Electron affinity, ionisation energy and band gap for a set of sheets that contain selenium

Shown below are 7 sheets that contain selenium with their electron affinity, ionisation energy and band gap. All values were calculated with LDA using GPAW 26.7.0. The crystal structures had been relaxed with rVV10 before these calculations.

```
crystal	form	electron affinity (eV)	ionisation energy (eV)	band gap (eV)
Al2Ge2Se5	single layer	5.42	5.600	0.2
Cr2SiGeSe6	2 layers	5.12	5.710	0.6
Bi4Se3S3	single layer	4.67	5.627	1.0
GeSe	3 layers	4.02	4.966	0.9
HfIn2Se3	2 layers	3.92	4.145	0.2
Ge2SeS	4 layers	3.90	5.017	1.1
WTeSe	2 layers	3.45	4.264	0.8
```

There is a tendency for a higher ionisation energy to go with a larger electron affinity. The trend does not hold everywhere. Compared with Al2Ge2Se5, Cr2SiGeSe6 has a higher ionisation energy (5.710 eV against 5.600 eV), but its electron affinity is smaller (5.12 eV against 5.42 eV). The highest ionisation energy in the table belongs to Cr2SiGeSe6 (5.710 eV), the lowest to HfIn2Se3 (4.145 eV). Of the crystals listed, 4 contain germanium. Their mean ionisation energy is 5.323 eV, while that of the others is 4.679 eV.